For 11 crystals of space group Amm2, the density of states near the Fermi level and net spin moment per atom were calculated in VASP with SCAN. The results are tabulated here. The structures used here were first relaxed with PBEsol.

```
crystal	DOS within 0.2 eV of the Fermi level (states/eV per atom)	net moment per atom (μB)
Zr2VRu3Si3	0.5	0.154
Hf2VRu3Si3	0.5	0.156
VPb2SbO6	0.2	0.167
Ta2VRu3Si3	0.5	0.190
SrCaRu2O6	0.3	0.400
Co7Rh	0.8	1.631
Fe5Co2Pd2Pt	0.7	1.991
Fe5Co2NiPd2	0.6	2.002
Fe6CoNi	0.4	2.366
Fe6CoPd	0.4	2.373
Fe6CoPt	0.3	2.375
```

The highest density of states near the Fermi level belongs to Co7Rh, at 0.8 states/eV per atom. The lowest density of states near the Fermi level belongs to VPb2SbO6, at 0.2 states/eV per atom. Sorting by the net spin moment per atom gives no recognizable order in the density of states near the Fermi level.